For 12 crystals of space group Pm that contain copper, we calculated density, bulk modulus and shear modulus with EAM as implemented in LAMMPS, and the results are collected below.

| crystal | density (g/cm³) | bulk modulus (GPa) | shear modulus (GPa) |
|---|---|---|---|
| CoCuAu2Pd2 | 13.859 | 170.9 | 44 |
| CoNi5Cu2 | 8.938 | 162.6 | 78 |
| Co9CuAg2 | 9.108 | 153.2 | 45 |
| Cu3AgPt2 | 14.093 | 142.8 | 43 |
| Co5Cu2Ag | 9.032 | 141.5 | 48 |
| AlCu2Ag | 7.409 | 117.9 | 32 |
| NiCu8Ag6Pt | 10.331 | 115.8 | 34 |
| AlNiCu2Ag | 7.610 | 113.6 | 31 |
| Al2Ni2Cu3Ag3 | 7.845 | 112.6 | 29 |
| AlCuAg4 | 8.917 | 110.5 | 36 |
| Al2Co3Ni2Cu3 | 7.348 | 97.3 | 42 |
| AlNi2Cu3 | 7.566 | 81.4 | 32 |

Looking at the density, Cu3AgPt2 sits at the top with 14.093 g/cm³, while Al2Co3Ni2Cu3 is at the bottom with 7.348 g/cm³. The bulk modulus and the density move in the same direction for most of these crystals, with a higher bulk modulus generally meaning a higher density. Look at AlCu2Ag and AlCuAg4 to see that the rule is not strict: AlCu2Ag has a higher bulk modulus (117.9 GPa against 110.5 GPa), but a lower density (7.409 g/cm³ against 8.917 g/cm³). Cu3AgPt2 and Co5Cu2Ag have nearly the same bulk modulus (142.8 GPa and 141.5 GPa), but clearly different densities: 14.093 g/cm³ against 9.032 g/cm³. Taking the 6 crystals that contain aluminium on their own gives a mean density of 7.782 g/cm³, against 10.893 g/cm³ for the others.